For 16 crystals of space group P4/mmm, I give the densities below. These are calculated values, obtained with PBE as implemented in VASP. The mean atomic mass needs no calculation. It is fixed by the formula.

| crystal | mean atomic mass (u) | density (g/cm³) |
|---|---|---|
| Ir | 192.2 | 18.7 |
| MnPt | 125.0 | 13.7 |
| Ta2Rh | 154.9 | 13.2 |
| TaTlO4 | 74.9 | 10.7 |
| SnTe5 | 126.1 | 7.3 |
| LuYAs2 | 103.4 | 7.2 |
| PrBiC | 120.6 | 7.0 |
| GaInO2 | 54.1 | 6.9 |
| WCF2 | 58.5 | 6.0 |
| AlIn2N3 | 49.8 | 5.7 |
| Zn4W | 89.1 | 5.6 |
| LaAgS2 | 77.7 | 5.4 |
| AlIn3Sb2 | 102.5 | 5.1 |
| Ga2GeO3 | 43.3 | 4.0 |
| Si3P | 28.8 | 3.3 |
| Zr2BeS4 | 45.7 | 3.2 |

The highest density in the table belongs to Ir, at 18.7 g/cm³, and the lowest to Zr2BeS4, at 3.2 g/cm³. On the whole, the mean atomic mass follows the density: a higher density mostly comes with a higher mean atomic mass.

GaInO2 and AlIn3Sb2 do not fit the tendency. With 6.9 g/cm³ against 5.1 g/cm³, GaInO2 has the higher density, while its mean atomic mass of 54.1 u is lower than the 102.5 u of AlIn3Sb2. Density follows from mean atomic mass divided by volume per atom. For AlIn3Sb2 the volume per atom, 33.24 Å³, exceeds that of GaInO2, 12.94 Å³, by more than its mass exceeds that of GaInO2, so AlIn3Sb2 ends up the less dense crystal. TaTlO4 compared with PrBiC is a further case. Its density is higher (10.7 g/cm³ vs. 7.0 g/cm³), and its mean atomic mass is nevertheless lower (74.9 u vs. 120.6 u). The volume per atom explains the result. For PrBiC it is 28.42 Å³, for TaTlO4 11.62 Å³, and this larger volume outweighs the heavier atoms of PrBiC, making PrBiC the less dense of the two. For PrBiC and GaInO2, a near match in density (7.0 g/cm³, 6.9 g/cm³) comes with a clear gap in mean atomic mass (120.6 u, 54.1 u).